Elastic constant C44, elastic constant C13, density and Debye temperature of crystals that contain selenium

The table below lists the elastic constant C44, elastic constant C13, density and Debye temperature of 19 crystals that contain selenium, all calculated with Stillinger-Weber in LAMMPS 22 Jul 2025.

\begin{tabular}{lrrrrr}
\hline
crystal & structure & C44 (GPa) & C13 (GPa) & density (g/cm³) & elastic Debye temperature (K) \\
\hline
Zn5TeSe2S2 & I-4m2 & 31 & 65 & 4.9 & 293.4 \\
Zn2Cd3Se2S3 & R3m & 35 & 38 & 5.0 & 318.7 \\
Cd5Se2S3 & I-4m2 & 42 & 37 & 5.2 & 296.4 \\
Zn6TeSe5 & P3m1 & 24 & 44 & 5.3 & 279.8 \\
Cd8TeSe4S3 & R3m & 30 & 30 & 5.5 & 267.4 \\
Zn2CdSe3 & P3m1 & 24 & 37 & 5.5 & 267.5 \\
Zn4Te3Se & R3m & 24 & 43 & 5.6 & 239.2 \\
Zn3Cd2Te2Se3 & R3m & 23 & 38 & 5.7 & 240.4 \\
Cd4Te2SeS & P-42m & 30 & 36 & 5.7 & 226.4 \\
Cd2TeSe & R3m & 23 & 29 & 5.8 & 216.3 \\
Cd5Te4Se & I-4 & 25 & 33 & 5.9 & 199.9 \\
Zn5HgTe3Se3 & P3m1 & 22 & 45 & 6.1 & 233.9 \\
ZnHgSe2 & R3m & 17 & 39 & 7.0 & 204.3 \\
Zn2CdHg3Se6 & P3m1 & 18 & 37 & 7.0 & 203.1 \\
Cd2Hg6Te6SeS & R3m & 16 & 32 & 7.5 & 159.4 \\
Hg5SeS4 & I-4m2 & 28 & 53 & 7.8 & 194.0 \\
Hg5SeS4 & R3m & 21 & 46 & 7.8 & 194.2 \\
Hg2TeSe & P3m1 & 15 & 33 & 8.2 & 149.5 \\
Hg5TeSe4 & I-4m2 & 21 & 41 & 8.2 & 157.1 \\
\hline
\end{tabular}

The Debye temperature spans from 149.5 K for Hg2TeSe to 318.7 K for Zn2Cd3Se2S3. Crystals with a higher Debye temperature mostly have a lower density.

Zn5HgTe3Se3 and Cd2TeSe go against this. Although Zn5HgTe3Se3 has the higher Debye temperature of the two, 233.9 K against 216.3 K, its density is higher, 6.1 g/cm³ against 5.8 g/cm³. The mean Debye temperature is 186.9 K for the 8 crystals that contain mercury and 258.7 K for those that do not.